Formation energy and maximum atomic spin moment of crystals of space group Imma

Below are formation energy and maximum atomic spin moment of 8 crystals of space group Imma. The values come from PBE calculations run in VASP 6.6.1.

```
crystal   formation energy (eV/atom)  max. spin moment of an atom (μB)
YCo3Si2                       -0.724                              0.00
TiZnNiO4                      -1.921                              1.52
TiBrCl                        -1.031                              1.64
LiMnFeO4                      -1.659                              2.71
MnFeCoS4                      -0.443                              2.78
ZnCrAlS4                      -0.892                              2.86
Fe5AgAu4                       0.199                              2.94
NaCr2Pd3                       0.147                              3.43
```

- The largest maximum atomic spin moment in the table belongs to NaCr2Pd3 (3.43 μB), the smallest to YCo3Si2 (0.00 μB).
- In most pairs of crystals, the one with the higher formation energy also has the larger maximum atomic spin moment.
- YCo3Si2 and LiMnFeO4 go against this tendency. YCo3Si2 has the higher formation energy (-0.724 eV/atom against -1.659 eV/atom), yet its maximum atomic spin moment is smaller: 0.00 μB against 2.71 μB.